# Table of lattice parameter a and Fermi velocity for crystals with the half-Heusler structure that contain silicon

The following table contains the lattice parameter a and Fermi velocity of 14 crystals with the half-Heusler structure that contain silicon. These values were obtained by calculation with r2SCAN, run in VASP.

```
crystal  a (Å)  mean Fermi velocity (×10⁵ m/s)
FeSiAs   5.494                            4.19
NiPdSi   5.551                            7.37
NiMoSi   5.577                            1.76
PtRhSi   5.624                            9.28
TaNiSi   5.631                            4.02
LiPtSi   5.689                            8.71
PdPtSi   5.694                            6.73
MnPtSi   5.827                            6.16
PtMoSi   5.893                            2.47
PdMoSi   5.904                            1.94
TiMoSi   5.958                            2.27
MnAuSi   5.987                            9.13
GaAuSi   6.021                           10.86
MnHgSi   6.243                            6.61
```

The largest lattice parameter a in the table was that of MnHgSi (6.243 Å), and the smallest was that of FeSiAs (5.494 Å). Within this table, the Fermi velocity showed no consistent dependence on the lattice parameter a. The series NiMoSi 5.577 Å, PdMoSi 5.904 Å, PtMoSi 5.893 Å differed only in one element, taken from successive rows of the same group, yet the lattice parameter a went up at some steps and down at others. Averaged over the 3 crystals that contain manganese, the lattice parameter a was 6.019 Å, and over the remaining ones 5.731 Å. With almost the same lattice parameter a (5.551 Å against 5.577 Å), NiPdSi and NiMoSi still differed markedly in Fermi velocity (7.37 ×10⁵ m/s against 1.76 ×10⁵ m/s).